Using the unnamed code with PBE, we calculated the surface energy, mean nearest-neighbour distance and work function of 13 films that contain aluminium. The results are tabulated here.

| crystal | crystal structure | film | surface energy (J/m²) | mean nearest-neighbour distance (Å) | work function (eV) |
|---|---|---|---|---|---|
| TiTaAlC(10-10) | P-3m1 | 8.0 Å | 2.7 | 2.27 | 4.0 |
| AlCo(001) | P2_13 | 11.5 Å | 2.1 | 2.38 | 4.5 |
| AlNi(10-10) | R-3m | 5.5 Å | 1.6 | 2.42 | 4.4 |
| Al3CoNiPt(110) | C2/m | 9.7 Å | 1.6 | 2.44 | 4.5 |
| AlCu(100) | C2/m | 15.9 Å | 1.5 | 2.47 | 4.0 |
| Al2Cu(110) | antifluorite | 16.4 Å | 1.3 | 2.50 | 4.5 |
| AlRh(110) | CsCl type | 12.7 Å | 1.8 | 2.55 | 4.9 |
| Al2Pt(100) | I4/mcm | 9.1 Å | 1.4 | 2.57 | 4.3 |
| Al5GaAs6(100) | C2/m | 13.4 Å | 0.5 | 2.59 | 4.7 |
| La2AlGa3Ni2(100) | Cmmm | 6.4 Å | 1.2 | 2.60 | 3.6 |
| TiAl6Mo(010) | C2/m | 7.6 Å | 1.8 | 2.66 | 4.4 |
| LaAl3Ag(100) | I4mm | 6.6 Å | 1.1 | 2.74 | 3.7 |
| LiAl3(111) | Cu3Au type | 7.0 Å | 0.8 | 2.84 | 4.0 |

Among all entries, TiTaAlC(10-10) has the highest surface energy at 2.7 J/m², while Al5GaAs6(100) has the lowest at 0.5 J/m². In general, surface energy falls as mean nearest-neighbour distance rises in this set. Compared with Al2Cu(110), TiAl6Mo(010) has a larger mean nearest-neighbour distance (2.66 Å versus 2.50 Å) and yet a higher surface energy (1.8 J/m² versus 1.3 J/m²).